Formation energy and density of crystals that contain hafnium

Calculations with PBE in VASP supply the formation energy and density of 15 crystals that contain hafnium, which the following table sets side by side. The mean atomic mass does not come from the calculations. It follows directly from the chemical formula.

| crystal | structure | mean atomic mass (u) | formation energy (eV/atom) | density (g/cm³) |
|---|---|---|---|---|
| Ba3Zr2HfO9 | P4/mmm | 61.1 | -3.3231 | 6.7 |
| HfNbGe4 | F222 | 93.7 | -0.3840 | 9.1 |
| Hf2CuPt | P4/mmm | 153.9 | -0.5716 | 14.5 |
| HfGeO4 | P2_1 | 52.5 | -2.4892 | 3.4 |
| Hf3SnO8 | P-43m | 65.2 | -3.0147 | 9.6 |
| HfTiCo4Si4 | Cmmm | 57.4 | -0.6891 | 7.3 |
| HfTiSi2O8 | P2 | 34.2 | -2.8433 | 5.3 |
| Sc2HfPbO6 | P4/mmm | 57.2 | -2.4727 | 7.4 |
| ZrHfNb3N5 | Imm2 | 61.8 | -1.3134 | 9.1 |
| HfPdGe | P4/nmm | 119.2 | -0.3247 | 10.7 |
| HfWC | P3m1 | 124.8 | -0.4508 | 14.6 |
| HfNbV2O8 | C2/m | 41.8 | -2.6975 | 6.1 |
| BaNaHfBiO6 | F-43m | 64.4 | -2.2199 | 7.3 |
| ZrHf3N4 | Imm2 | 85.3 | -1.7232 | 12.0 |
| Hf2TiGeO8 | P1 | 50.5 | -2.9244 | 7.7 |

Between HfGeO4, at 3.4 g/cm³, and HfWC, at 14.6 g/cm³, lie the densities of all the other crystals. Where the mean atomic mass is higher, the density tends to be higher too. With a mean atomic mass of 61.1 u, Ba3Zr2HfO9 outranks Hf2TiGeO8 at 50.5 u. Its density, however, comes out lower: 6.7 g/cm³ for Ba3Zr2HfO9 against 7.7 g/cm³ for Hf2TiGeO8. Extra space outweighs the extra mass. Each atom of Ba3Zr2HfO9 takes up 15.08 Å³, each atom of Hf2TiGeO8 only 10.88 Å³, so Ba3Zr2HfO9 ends up less dense despite its heavier atoms, because density is mean atomic mass over volume per atom. The 8 crystals that contain oxygen have a mean density of 6.7 g/cm³, while the others average 11.0 g/cm³.

Calculations with PBE usually give slightly larger volumes than measurement, and correspondingly slightly lower densities.